Density and mean nearest-neighbour distance across crystals that contain germanium

This page collects the calculated density and mean nearest-neighbour distance of 10 crystals that contain germanium, obtained with PBE in VASP 6.6.1. The mean atomic mass is not a calculated result but follows from the formula.

| crystal | mean atomic mass (u) | density (g/cm³) | mean nearest-neighbour distance (Å) |
|---|---|---|---|
| HfMoGe2 (Immm) | 105 | 10.1 | 2.64 |
| Ta2WSi4Ge2 (C2) | 89 | 9.9 | 2.58 |
| PtGe (R-3m) | 134 | 9.9 | 2.39 |
| Ni3PdSi3Ge (Pm) | 55 | 6.8 | 2.34 |
| ZrHfSi2Ge2N8 (Pm) | 42 | 5.1 | 1.83 |
| Si4Ge6SnPb (Pm) | 73 | 4.9 | 2.45 |
| ZnGeO2 (P-4m2) | 43 | 4.9 | 2.07 |
| Si2Ge5Sn (P-42m) | 67 | 4.6 | 2.48 |
| Si2Ge3Sn (Cm) | 65 | 4.5 | 2.46 |
| Mg8Si2GeSn (I4/mmm) | 37 | 2.7 | 2.79 |

- Where the mean atomic mass is higher, the density is usually higher too.
- Compare Si2Ge5Sn and ZrHfSi2Ge2N8: the mean atomic mass of Si2Ge5Sn is higher (67 u against 42 u), but its density is lower (4.6 g/cm³ against 5.1 g/cm³).
- Si2Ge5Sn has the heavier atoms, yet it is less dense than ZrHfSi2Ge2N8. Each atom occupies 24.24 Å³, against 13.44 Å³ in ZrHfSi2Ge2N8, and that difference in volume decides the density.
- Of all entries, HfMoGe2 has the highest density (10.1 g/cm³) and Mg8Si2GeSn the lowest density (2.7 g/cm³).
- The density averages 4.2 g/cm³ among the 4 crystals that contain tin and 7.8 g/cm³ among the rest.